Table 1 gives calculated values of electron affinity and band gap for 18 sheets that contain hafnium. The calculations used r2SCAN+D3(BJ) and were run in GPAW 26.7.0.

```
crystal                     form  electron affinity (eV)  band gap (eV)
HfTeSe      parallel, Se over Se                    4.78           0.15
Hf2TeSe2S           single layer                    4.82           0.42
Zr2HfTiSe8          single layer                    5.35           0.43
Hf4TiSnS12              2 layers                    5.90           0.81
Zr2HfSe6                2 layers                    5.13           0.81
HfSe2                   4 layers                    5.02           0.84
Hf2TiS6                 2 layers                    5.65           0.85
ZrHfSe3S            single layer                    5.17           0.88
Hf3Se5S                 2 layers                    5.01           0.99
ZrHfTiS6            single layer                    5.49           1.07
ZrHf3Se3S5          single layer                    5.17           1.07
ZrHf2Se2S4              2 layers                    5.13           1.16
Hf4Se3S5                2 layers                    5.07           1.17
HfSn2S6                 2 layers                    5.57           1.36
Hf3SeS5                 2 layers                    5.09           1.44
HfS3                    3 layers                    4.76           1.45
ZrHfS4                  3 layers                    5.27           1.46
HfPt2S6             single layer                    4.70           1.78
```

At 5.90 eV, the electron affinity of Hf4TiSnS12 is the largest in the set. At 4.70 eV, that of HfPt2S6 is the smallest. Within this table, the band gap and the electron affinity show no evident correlation.